# Reading a table of Debye temperature and Young's modulus for crystals that contain niobium

We calculated the Debye temperature and Young's modulus of 14 crystals that contain niobium with PBEsol, running the calculations in the unnamed plane-wave code. The table gathers the results. The mean atomic mass is listed for convenience. It is taken from the formula, not from the calculations.

| crystal | structure | elastic Debye temperature (K) | Young's modulus (GPa) | mean atomic mass (u) |
|---|---|---|---|---|
| TiNbWSi6 | P2 | 657.02 | 360 | 54.79 |
| Ta4NbC5 | P-6m2 | 485.20 | 360 | 87.68 |
| NbMoN2 | P6_3/mmc | 807.11 | 607 | 54.22 |
| HfNb5N6 | P-6m2 | 695.46 | 506 | 60.59 |
| LuNbO4 | P2_1 | 478.42 | 217 | 55.31 |
| Zr2Nb2CN | P4mm | 460.07 | 223 | 65.71 |
| Zr2TiNbN4 | P4/mmm | 717.89 | 420 | 47.41 |
| Nb2S5 | C2/m | 230.78 | 34 | 49.44 |
| HfNb2WN4 | P-6m2 | 591.48 | 463 | 75.52 |
| Nb3Mo | Cmcm | 278.40 | 116 | 93.67 |
| Ta3NbC2 | P3m1 | 440.51 | 345 | 109.96 |
| NbMo3 | Fm-3m | 442.46 | 291 | 95.19 |
| ZrTa8Nb | P-1 | 235.40 | 140 | 163.17 |
| NbAl3 | I4/mmm | 641.25 | 260 | 43.46 |

Sort the rows by Young's modulus and the Debye temperature mostly climbs along with it, so a higher Young's modulus usually means a higher Debye temperature. The trend breaks for Ta3NbC2 and LuNbO4: Ta3NbC2 has a higher Young's modulus (345 GPa, against 217 GPa for LuNbO4), but the Debye temperature of Ta3NbC2 is lower, at 440.51 K against 478.42 K.

We can also point to Ta4NbC5 and NbAl3 as an exception. The values of Young's modulus are 360 GPa and 260 GPa, so Ta4NbC5 has the higher Young's modulus. Its Debye temperature, though, is lower than that of NbAl3, with 485.20 K against 641.25 K. A mean Young's modulus of 444 GPa for the 5 crystals that contain nitrogen stands against 236 GPa for all the others.